For 17 crystals that contain molybdenum, band gap and bulk modulus were calculated with PBE+D3(BJ) using the unnamed plane-wave code. The results are given below.

| crystal | structure | band gap (eV) | bulk modulus (GPa) |
|---|---|---|---|
| ReMoS4 | Pmmn | 0.00 | 56 |
| MoSO | P4/nmm | 0.00 | 85 |
| NbMoSe4 | Pmmn | 0.00 | 56 |
| NbMoSe2S2 | P3m1 | 0.00 | 56 |
| ReMo3S8 | P-6m2 | 0.00 | 56 |
| TaMoS4 | P-6m2 | 0.00 | 60 |
| MoPI | P6_3mc | 0.00 | 72 |
| WMoTe2S2 | P-6m2 | 0.00 | 57 |
| ReW2MoS8 | Pmm2 | 0.00 | 58 |
| W2Mo2TeSe6S | P3m1 | 0.32 | 56 |
| MoTeSe | R3m | 0.57 | 53 |
| MoTeSe | P-6m2 | 0.59 | 52 |
| Mo4Te3Se5 | Pm | 0.61 | 51 |
| MoSeS | R3m | 0.67 | 60 |
| WMo3S8 | P-6m2 | 0.77 | 62 |
| WMoO4 | Cm | 0.81 | 105 |
| Nb2Mo2O11 | R-3m | 2.23 | 48 |

The values of bulk modulus and band gap in the table are not related in a clear way. The largest value of bulk modulus is found for WMoO4, the smallest for Nb2Mo2O11. The two values are 105 GPa and 48 GPa. Of the crystals in the table, 3 contain oxygen. Their mean bulk modulus is 79 GPa, compared with 58 GPa for the others.